Summary of formation energy and volume per atom in crystals that contain nickel

Using SevenNet 0.13.0 with SevenNet-l3i5, we computed formation energy and volume per atom for 16 crystals that contain nickel. The values follow. Only the mean atomic mass is not a calculated quantity, as it is set by the formula.

| crystal | structure | mean atomic mass (u) | formation energy (eV/atom) | volume per atom (Å³) |
|---|---|---|---|---|
| Fe3NiAs4 | Pm | 65.74 | -0.29 | 13.48 |
| CoNiMoSi6 | I4mm | 42.45 | -0.39 | 14.03 |
| NiCuSe2S2 | P2/m | 57.38 | -0.15 | 17.48 |
| Ni3Cu | I4/mmm | 59.91 | 0.03 | 11.00 |
| Ni2Pt | I4/mmm | 104.16 | -0.04 | 12.72 |
| NiPt4WMoSi5 | Pm | 104.94 | -0.48 | 14.85 |
| MnNi3 | Cu3Au type | 57.75 | -0.10 | 11.29 |
| Mn6NiIrN2 | Fm-3m | 60.86 | -0.16 | 11.55 |
| Co2Ni3Si10 | R-3m | 38.32 | -0.43 | 13.11 |
| BaNi2As2 | C2/m | 80.91 | -0.70 | 20.59 |
| HfNi | Cmcm | 118.59 | -0.54 | 16.19 |
| CoNiSi4 | P4/mmm | 38.33 | -0.44 | 12.97 |
| Sc6NiTe2 | P-62m | 64.85 | -0.70 | 21.83 |
| CoNiCu2 | Pmm2 | 61.18 | 0.04 | 11.37 |
| NiIrSiGe | Pmn2_1 | 87.91 | -0.48 | 14.16 |
| Fe2CoNi2 | P4/n | 57.60 | -0.03 | 11.27 |

Of all entries, Sc6NiTe2 has the largest volume per atom, at 21.83 Å³, and Ni3Cu the smallest, at 11.00 Å³. A larger volume per atom mostly goes with a lower formation energy. An exception: NiCuSe2S2 has the larger volume per atom (17.48 Å³ against 12.97 Å³ for CoNiSi4) but a higher formation energy (-0.15 eV/atom against -0.44 eV/atom). The volume per atom of Ni2Pt (12.72 Å³) is close to that of CoNiSi4 (12.97 Å³), while the formation energies differ clearly (-0.04 eV/atom and -0.44 eV/atom).